### Formation energy and volume per atom of crystals that contain boron: calculated values

The table lists the formation energy and volume per atom of 9 crystals that contain boron, which I calculated with MS2 in GPAW.

```json
[
  {"crystal": "BN", "structure": "rock salt", "formation energy (eV/atom)": 0.5798, "volume per atom (Å³)": 5.27},
  {"crystal": "BN", "structure": "zinc blende", "formation energy (eV/atom)": -1.2967, "volume per atom (Å³)": 5.84},
  {"crystal": "LiBC", "structure": "P6_3/mmc", "formation energy (eV/atom)": -0.4256, "volume per atom (Å³)": 7.61},
  {"crystal": "BP", "structure": "NiAs type", "formation energy (eV/atom)": 0.8944, "volume per atom (Å³)": 10.12},
  {"crystal": "BP", "structure": "wurtzite", "formation energy (eV/atom)": -0.5193, "volume per atom (Å³)": 11.59},
  {"crystal": "BP", "structure": "zinc blende", "formation energy (eV/atom)": -0.5334, "volume per atom (Å³)": 11.61},
  {"crystal": "BAs", "structure": "zinc blende", "formation energy (eV/atom)": -0.1223, "volume per atom (Å³)": 13.61},
  {"crystal": "B4Sb2AsP", "structure": "I-42m", "formation energy (eV/atom)": 0.0859, "volume per atom (Å³)": 15.02},
  {"crystal": "In3BP4", "structure": "P-43m", "formation energy (eV/atom)": -0.0918, "volume per atom (Å³)": 21.34}
]
```

Of all entries, BP (NiAs type) shows the highest formation energy, at 0.8944 eV/atom, while the lowest formation energy belongs to BN (zinc blende), at -1.2967 eV/atom. There is no clear pattern connecting the volume per atom with the formation energy in these data. In the series BN (zinc blende) -1.2967 eV/atom, BP (zinc blende) -0.5334 eV/atom, BAs -0.1223 eV/atom, where one element moves down a group, the formation energy rises at each step.